The table lists the calculated lattice parameter b, bulk modulus, shear modulus and formation energy of 6 crystals of space group Ama2 that contain antimony, obtained with MACE-MPA-0 in MACE 0.3.16.

\begin{tabular}{lrrrr}
\hline
crystal & b (Å) & bulk modulus (GPa) & shear modulus (GPa) & formation energy (eV/atom) \\
\hline
Al4Sb2AsP & 8.333 & 66.05 & 32 & -0.32 \\
Ta2NbSb & 7.478 & 240.93 & 84 & -0.17 \\
TaNb2Sb & 7.500 & 214.32 & 89 & -0.24 \\
Ga4Sb2AsP & 8.362 & 56.34 & 31 & -0.25 \\
ZnCdSn2Sb4 & 9.101 & 38.88 & 10 & -0.02 \\
MgGeSbAs & 8.631 & 43.32 & 10 & -0.12 \\
\hline
\end{tabular}

The ranking by bulk modulus is exactly the reverse of the ranking by lattice parameter b.

Whether every crystal listed can be synthesized is not established by these calculations. Some are known only on paper.